# Calculated maximum atomic spin moments of crystals that contain manganese

Calculations with r2SCAN in VASP 6.6.1 have given us the maximum atomic spin moments of 15 crystals that contain manganese, which are set out in the table below. Structural relaxation had already been carried out with PBE+U before these values were calculated. The column for mean atomic mass is derived from the formulas alone and required no calculation.

```
crystal    structure  max. spin moment of an atom (μB)  mean atomic mass (u)
Li3Mn8O16      P-4m2                              3.52                    27
KNa2Mn2F7     I4/mmm                              4.58                    27
V2MnCrO6      P2_1/m                              4.47                    30
K2MnZnF6      P4/mmm                              4.59                    31
Mn3SbF12       Im-3m                              4.37                    32
MnCoO3           R-3                              3.04                    32
CaYMn2O6      Pmn2_1                              3.39                    33
RbMnCrF6        Imma                              4.60                    34
MnInF5          Cmcm                              4.63                    38
Mn2Ag2F7        Imma                              4.45                    42
Ca3MnIrO6       R-3c                              4.29                    42
Sr2MnMoO6     P2_1/c                              4.43                    42
Mn3ReO6          P-1                              4.47                    45
CsKMnO3         Cmcm                              2.75                    46
NaTaMnO4      P4_122                              4.51                    46
```

The largest maximum atomic spin moment in the table belongs to MnInF5 (4.63 μB), and the smallest to CsKMnO3 (2.75 μB). The maximum atomic spin moment and the mean atomic mass do not appear to be connected in any clear way for these crystals. Although the maximum atomic spin moment of V2MnCrO6 (4.47 μB) is very close to that of Sr2MnMoO6 (4.43 μB), the two differ clearly in mean atomic mass, with 30 u against 42 u.